### Computed bulk modulus and density of crystals of space group P3m1

For 7 crystals of space group P3m1 I ran PBE calculations in GPAW. The table gives the resulting bulk modulus and density.

| crystal | bulk modulus (GPa) | density (g/cm³) |
|---|---|---|
| InAgSn | 47.7 | 7.9 |
| HgCdTe2 | 33.6 | 6.5 |
| Cd2HgSe3 | 44.6 | 6.1 |
| InCuSe2 | 49.0 | 5.5 |
| AlGa2Sb2As | 50.8 | 4.8 |
| Si2Ge3Sn | 61.6 | 4.4 |
| Si5Sn | 74.6 | 3.1 |

Crystals with a higher bulk modulus mostly have a lower density. Compare InAgSn and HgCdTe2. The bulk modulus of InAgSn is higher (47.7 GPa against 33.6 GPa), but its density, 7.9 g/cm³, is higher than that of HgCdTe2, 6.5 g/cm³.

With PBE, calculated volumes usually exceed measured ones slightly, which makes densities slightly too low.